Films with (100) faces: mean nearest-neighbour distance, density of states near the Fermi level and surface energy

The table holds calculated mean nearest-neighbour distance, density of states near the Fermi level and surface energy. It covers 19 films with (100) faces. The calculations used PBEsol in the unnamed plane-wave code.

| crystal | crystal structure | film | mean nearest-neighbour distance (Å) | DOS within 0.2 eV of the Fermi level (states/eV per atom) | surface energy (J/m²) |
|---|---|---|---|---|---|
| InBiS2(100) | P2_1/m | 12.5 Å | 2.588 | 0.1 | 0.25 |
| SnSb(100) | I-4m2 | 5.9 Å | 3.057 | 0.5 | 0.32 |
| Ga3Sb2N(100) | I-4m2 | 5.8 Å | 2.301 | 0.2 | 0.42 |
| HfGeTe(100) | P4/nmm | 3.8 Å | 2.714 | 0.8 | 0.94 |
| YGa3Pt(100) | I-4m2 | 4.1 Å | 2.640 | 0.7 | 1.27 |
| HfTi3(100) | Imm2 | 7.5 Å | 2.780 | 1.1 | 2.02 |
| NbSiAs(100) | P4/nmm | 10.4 Å | 2.564 | 0.4 | 2.09 |
| CoCu4(100) | C2/m | 10.9 Å | 2.458 | 0.8 | 2.10 |
| ZrHfCu(100) | I4mm | 9.5 Å | 2.749 | 1.0 | 2.16 |
| Nb5V2(100) | C2/m | 13.9 Å | 2.575 | 1.3 | 2.46 |
| VMoC(100) | I-4m2 | 8.3 Å | 2.005 | 0.9 | 2.48 |
| Zr2N(100) | rutile | 5.4 Å | 2.184 | 1.3 | 2.49 |
| Ta8W(100) | I4/mmm | 19.6 Å | 2.765 | 1.0 | 2.80 |
| Nb2Ni(100) | I4/mcm | 6.2 Å | 2.494 | 1.5 | 2.83 |
| ZrTi4N5(100) | C2/m | 17.5 Å | 2.039 | 0.4 | 2.86 |
| FeP(100) | Pnma | 10.2 Å | 2.199 | 0.7 | 2.95 |
| Ni2B(100) | I4/mcm | 4.9 Å | 1.955 | 0.6 | 3.03 |
| HfTiB2(100) | Pmn2_1 | 6.2 Å | 2.045 | 0.6 | 3.22 |
| MnFeB2(100) | Pmn2_1 | 7.4 Å | 1.923 | 0.5 | 3.51 |

As a rule, the surface energy is lower where the mean nearest-neighbour distance is larger. The rule is not strict. An exception: Ta8W(100) has a larger mean nearest-neighbour distance than Ga3Sb2N(100) (2.765 Å against 2.301 Å). Its surface energy is higher all the same (2.80 J/m² against 0.42 J/m²). Likewise, the mean nearest-neighbour distance of HfTi3(100), 2.780 Å, is larger than that of InBiS2(100), 2.588 Å. The surface energy of HfTi3(100) is higher, however: 2.02 J/m² compared with 0.25 J/m².